Results for crystals that contain zinc: band gap, Debye temperature and bulk modulus

The table lists the band gap, Debye temperature and bulk modulus of 15 crystals that contain zinc, as calculated at the PBE level with the unnamed code.

| crystal | structure | band gap (eV) | elastic Debye temperature (K) | bulk modulus (GPa) |
|---|---|---|---|---|
| Sc2ZnO4 | spinel | 3.01 | 603.1 | 147.92 |
| MgZnGe4O10 | Amm2 | 1.66 | 543.6 | 162.82 |
| MgZr4ZnO10 | Amm2 | 4.27 | 472.6 | 144.26 |
| MgZn3Sn2O8 | R-3m | 0.69 | 434.8 | 147.07 |
| Li2Zn2AsP | P-4m2 | 0.97 | 424.8 | 58.69 |
| NbZn3 | Cu3Au type | 0.00 | 405.6 | 122.79 |
| ZnBe3Te2S2 | R3m | 1.66 | 376.8 | 65.37 |
| ZnS | P6_3mc | 2.03 | 351.0 | 69.43 |
| Mg7Zn | P-6m2 | 0.00 | 331.5 | 38.03 |
| MnZnS2 | Cm | 1.26 | 308.3 | 62.19 |
| Zn3Be2Te3Se2 | R3m | 0.82 | 266.0 | 52.15 |
| Zn2TeSe | R3m | 0.48 | 238.5 | 48.58 |
| La4MgZn3 | Im-3m | 0.00 | 219.3 | 42.38 |
| ZnHg3Se4 | P-43m | 0.00 | 164.3 | 45.56 |
| Cs2LaYZn2Te6 | C2/m | 1.53 | 121.7 | 16.50 |

Of all entries, MgZnGe4O10 has the highest bulk modulus and Cs2LaYZn2Te6 the lowest, with 162.82 GPa and 16.50 GPa respectively. The Debye temperature and the bulk modulus are found to rise together in most cases. A departure from this tendency is seen for Li2Zn2AsP and ZnS. Although the Debye temperature of Li2Zn2AsP (424.8 K) is higher than that of ZnS (351.0 K), its bulk modulus is lower, at 58.69 GPa against 69.43 GPa. For Mg7Zn relative to Zn2TeSe, too, the tendency is not observed. With 331.5 K against 238.5 K, the Debye temperature of Mg7Zn is higher, whereas its bulk modulus of 38.03 GPa is lower than the value of 48.58 GPa found for Zn2TeSe. For the 4 entries that contain oxygen, the bulk modulus averages 150.52 GPa. The remaining entries average 56.52 GPa.